**Surface energy, electron affinity and band gap across a set of films with (100) faces**

We take 12 films with (100) faces and compare their surface energy, electron affinity and band gap, calculated with r2SCAN using VASP 6.6.1.

```
crystal          crystal structure    film  surface energy (J/m²)  electron affinity (eV)  band gap (eV)
Zn2AgBO4(100)                I-42m   9.5 Å                    1.5                     5.5          1.073
In5Sb2As3(100)               I-4m2   8.9 Å                    0.5                     3.9          0.884
Ca4Bi2O(100)                I4/mmm   9.4 Å                    0.9                     2.7          0.434
InHO2(100)                  Pmn2_1   8.3 Å                    1.4                     4.4          2.011
Tl2CdGeTe4(100)              I-42m   8.3 Å                    0.2                     4.3          1.274
KMgBi(100)                  P4/nmm  12.2 Å                    0.4                     2.8          0.811
Lu4S5O(100)                     C2  14.7 Å                    0.7                     2.9          2.915
BaLi2GeS4(100)               I-42m  10.0 Å                    0.5                     3.6          2.711
SrBiIO2(100)                  Cmcm  11.7 Å                    0.9                     4.2          2.026
CsRbO2(100)                   Imm2  10.5 Å                    0.4                     0.6          1.403
CdBiS2Br(100)                 C2/m  13.3 Å                    0.4                     4.2          1.167
MgHg2Te3(100)                I-4m2   4.6 Å                    0.2                     3.7          1.746
```

The largest band gap belongs to Lu4S5O(100), at 2.915 eV, and the smallest band gap to Ca4Bi2O(100), at 0.434 eV. Plot electron affinity against band gap for this set and you get a scatter without an obvious trend. The mean band gap is 2.264 eV for the 3 crystals that contain sulfur and 1.296 eV for all the others.